# Crystals of three elements: mean nearest-neighbour distance and formation energy

We calculated the mean nearest-neighbour distance and formation energy of 17 crystals of three elements with PBE, using GPAW, and collected the results in the table below. Mean atomic masses were taken from the formulas rather than calculated.

```
crystal,structure,mean atomic mass (u),mean nearest-neighbour distance (Å),formation energy (eV/atom)
Si3SnO8,C2/m,27.6,1.822,-2.218
Sc3FeC4,Immm,29.8,1.871,-0.519
VCrO3,R32,30.2,1.987,-2.042
K6MnCl8,Fm-3m,38.2,2.879,-1.828
Si2Ge3C3,P3m1,38.8,1.972,0.432
Ru3PbO8,Cmmm,53.2,1.984,-0.947
In2BP3,I-4m2,55.6,2.328,0.037
GePbO4,I4_1md,57.3,1.945,-1.127
Hf3VSi8,C222,67.6,2.585,-0.460
ZnGeAs2,I-42d,72.0,2.480,-0.166
SiGe2Sn,Pm,73.0,2.492,0.064
K5Sr2Sb3,I4/mmm,73.6,3.562,-0.617
Pd4SiGe,P-6m2,87.7,2.573,-0.431
CsTlCl3,cubic perovskite,88.7,3.023,-1.348
Cs4NF,C2/m,94.1,2.945,-0.550
MnFe3Pt4,I4/mmm,125.3,2.705,-0.224
CdPbTe2,C2/m,143.7,3.121,-0.332
```

- On the whole, the mean atomic mass and the mean nearest-neighbour distance rise together, though not in every case.
- ZnGeAs2 and K6MnCl8 run the other way. The mean atomic mass of ZnGeAs2, at 72.0 u, is higher than the 38.2 u of K6MnCl8, yet the mean nearest-neighbour distance of ZnGeAs2 is smaller, at 2.480 Å against 2.879 Å.
- MnFe3Pt4 and K5Sr2Sb3 are another exception. MnFe3Pt4 has the higher mean atomic mass (125.3 u against 73.6 u), yet its mean nearest-neighbour distance is smaller than that of K5Sr2Sb3: 2.705 Å against 3.562 Å.
- The mean nearest-neighbour distance is largest for K5Sr2Sb3 (3.562 Å) and smallest for Si3SnO8 (1.822 Å).